Calculated with optB88-vdW in SIESTA 5.4.2, the band gap, volume per atom, density and elastic constant C33 of 7 crystals of two elements are collected in the table below.

| crystal | structure | band gap (eV) | volume per atom (Å³) | density (g/cm³) | C33 (GPa) |
|---|---|---|---|---|---|
| WP | WC type | 0.0 | 14.923 | 11.95 | 495.89 |
| ZrO2 | P4_2/nmc | 3.9 | 11.502 | 5.93 | 276.72 |
| SrSi2 | I4/mmm | 0.0 | 28.645 | 2.78 | 123.51 |
| ZnTe | R3m | 1.2 | 29.081 | 5.51 | 97.48 |
| CdS | wurtzite | 1.1 | 26.021 | 4.61 | 89.39 |
| InF3 | R-3c | 3.8 | 13.863 | 5.15 | 83.19 |
| BP | P6_3/mmc | 0.0 | 16.366 | 2.12 | 39.35 |

Crystals with a higher density mostly have a higher elastic constant C33 as well, though not in every case. Compare InF3 with SrSi2. The density of InF3 is higher (5.15 g/cm³ against 2.78 g/cm³), yet its elastic constant C33 (83.19 GPa) is lower than that of SrSi2 (123.51 GPa). At the top of the elastic constant C33 range sits WP with 495.89 GPa. At the bottom is BP with 39.35 GPa.